### Computed Debye temperature and elastic constant C13 of crystals of space group P3m1

The Debye temperature and elastic constant C13 of 11 crystals of space group P3m1 were calculated with r2SCAN+rVV10 in the unnamed plane-wave code and are gathered in the table that follows.

```
crystal	elastic Debye temperature (K)	C13 (GPa)
AlGa5N6	668.77	99.7
YScInN3	599.56	97.2
YAlInN3	571.55	98.8
Al3NiPt	464.72	94.0
YGaInN3	463.30	99.4
Al3As2P	444.57	41.4
In3As2P	263.29	36.4
In2SbP	232.30	30.2
Pb3TeSeS	205.47	40.6
ZnHgSeS	201.04	45.2
Cd2TeSe	162.94	33.9
```

As a rule, though with exceptions, a crystal whose elastic constant C13 is higher also has a higher Debye temperature. Not every pair follows it, however. For ZnHgSeS the elastic constant C13 is 45.2 GPa and for In3As2P it is 36.4 GPa, so ZnHgSeS has the higher elastic constant C13, but its Debye temperature of 201.04 K is lower than the 263.29 K found for In3As2P. A mean Debye temperature of 575.79 K is found for the 4 crystals that contain nitrogen, compared with 282.05 K for all other entries.